Crystals of space group P-3m1, calculated volume per atom, effective hole mass, formation energy and effective electron mass

The volume per atom, effective hole mass, formation energy and effective electron mass of 10 crystals of space group P-3m1 were calculated with PBE+D3(BJ), using GPAW, and are given in the table.

```
crystal    volume per atom (Å³)  hole mass (mₑ)  formation energy (eV/atom)  electron mass (mₑ)
Ga4TeSe3                 25.950            0.15                      −0.483                0.09
PbBi4Te7                 33.416            0.07                      −0.249                0.11
Ca2Sb2Te5                31.465            0.19                      −0.779                0.15
Ga4SeS3                  22.459            0.36                      −0.683                0.19
Sn3Se2S4                 23.416            0.58                      −0.486                0.35
Hf2Se3S                  23.519            0.43                      −1.426                0.39
W2TeSe3                  20.807            1.35                      −0.422                0.49
W2Se3S                   19.190            0.85                      −0.655                0.50
Mo2Se3S                  19.064            0.95                      −0.761                0.59
Pd3P2S8                  22.333            1.22                      −0.365                1.09
```

A larger effective hole mass generally goes with a smaller volume per atom here, though not in every case. W2TeSe3 and Mo2Se3S go against this: W2TeSe3 has the larger effective hole mass (1.35 mₑ against 0.95 mₑ) but the larger volume per atom (20.807 Å³ against 19.064 Å³). Volume per atom spans from 19.064 Å³ for Mo2Se3S to 33.416 Å³ for PbBi4Te7.